Table of calculated mean nearest-neighbour distance and band gap: crystals that contain oxygen

This memo collects calculated mean nearest-neighbour distance and band gap for 16 crystals that contain oxygen. The calculations were run with PBEsol in Quantum ESPRESSO. PBEsol generally underestimates band gaps compared with measurement.

| crystal | structure | mean nearest-neighbour distance (Å) | band gap (eV) |
|---|---|---|---|
| ZrTiO4 | Pmc2_1 | 1.8937 | 2.799 |
| TiCuO2 | R-3m | 1.8993 | 0.000 |
| LiNbO3 | P2_1/c | 1.9032 | 3.390 |
| TiVO4 | I-4m2 | 1.9094 | 0.000 |
| Cu2PbO2 | C2/c | 1.9276 | 0.461 |
| LiNiO2 | I4_1/amd | 1.9341 | 0.000 |
| CrIn6O12 | R-3 | 1.9800 | 0.951 |
| CaAl2GeO6 | Fm-3m | 2.0047 | 0.000 |
| YCrO3 | Pnma | 2.0226 | 0.975 |
| Sr2TiSnO6 | P4/mcc | 2.0946 | 2.711 |
| Y2ZrO5 | C2/c | 2.1127 | 4.267 |
| LaAuO2 | Pnnm | 2.1163 | 2.122 |
| LaZnO2 | P4/mmm | 2.1619 | 0.000 |
| TaAsO | P2_1/c | 2.2034 | 0.000 |
| Zn2SO | P4/mmm | 2.2925 | 0.000 |
| SrO | P4/nmm | 2.4226 | 3.149 |

The mean nearest-neighbour distance does not follow the band gap in any clear way across this set.